Calculated mean nearest-neighbour distance and Drude plasma energy for crystals of space group P-3m1

The mean nearest-neighbour distance and Drude plasma energy given below for 8 crystals of space group P-3m1 come from calculations with PBE in VASP 6.6.1.

| crystal | mean nearest-neighbour distance (Å) | Drude plasma energy (eV) |
|---|---|---|
| BeAl2Ni3 | 2.400 | 7.085 |
| Al3Ni2 | 2.444 | 5.333 |
| Ti3CN2 | 2.128 | 6.431 |
| Hf2CrN3 | 2.182 | 5.232 |
| Hf3CN2 | 2.269 | 7.480 |
| Ti2CrCN2 | 2.109 | 4.491 |
| Zr3CN2 | 2.302 | 6.985 |
| YGe2Pb2 | 2.895 | 4.007 |

We see no clear connection between the Drude plasma energy and the mean nearest-neighbour distance among these crystals. The Drude plasma energy grows steadily along Ti3CN2 6.431 eV, Zr3CN2 6.985 eV, Hf3CN2 7.480 eV, as one element is replaced by the next heavier member of its group.